### Bulk modulus, Young's modulus and mean nearest-neighbour distance for a set of crystals that contain antimony

With PBE in VASP, the bulk modulus, Young's modulus and mean nearest-neighbour distance were calculated for 12 crystals that contain antimony. The table collects the results. Calculations of this kind do not show whether all of these crystals can be made. Some of them exist only on paper.

| crystal | structure | bulk modulus (GPa) | Young's modulus (GPa) | mean nearest-neighbour distance (Å) |
|---|---|---|---|---|
| In5Sb4As | I-4m2 | 38 | 51 | 2.8245 |
| AlGaBiSb | Pmm2 | 42 | 60 | 2.7294 |
| Al2GaIn2Sb5 | Imm2 | 42 | 62 | 2.7245 |
| Ir2Sb | antifluorite | 198 | 170 | 2.6280 |
| AlInSbAs | Pm | 48 | 66 | 2.6120 |
| AlGaSbAs | Pmm2 | 54 | 83 | 2.5584 |
| CoSb3 | Im-3 | 85 | 142 | 2.5388 |
| AlGa2SbAs2 | I-4m2 | 56 | 88 | 2.5334 |
| Ru2Sb2TeS | P2_1 | 117 | 186 | 2.5097 |
| Ba2YbSbO6 | Fm-3m | 135 | 213 | 2.2324 |
| KSbO3 | R-3 | 65 | 82 | 2.1460 |
| Li2TaSbO6 | R-3 | 150 | 252 | 1.9821 |

As a tendency, mean nearest-neighbour distance drops as Young's modulus grows. Entries with a higher Young's modulus generally show a smaller mean nearest-neighbour distance. For Ir2Sb and KSbO3 the tendency is reversed: Young's modulus 170 GPa against 82 GPa, mean nearest-neighbour distance 2.6280 Å against 2.1460 Å, so Ir2Sb has the higher Young's modulus but the larger mean nearest-neighbour distance.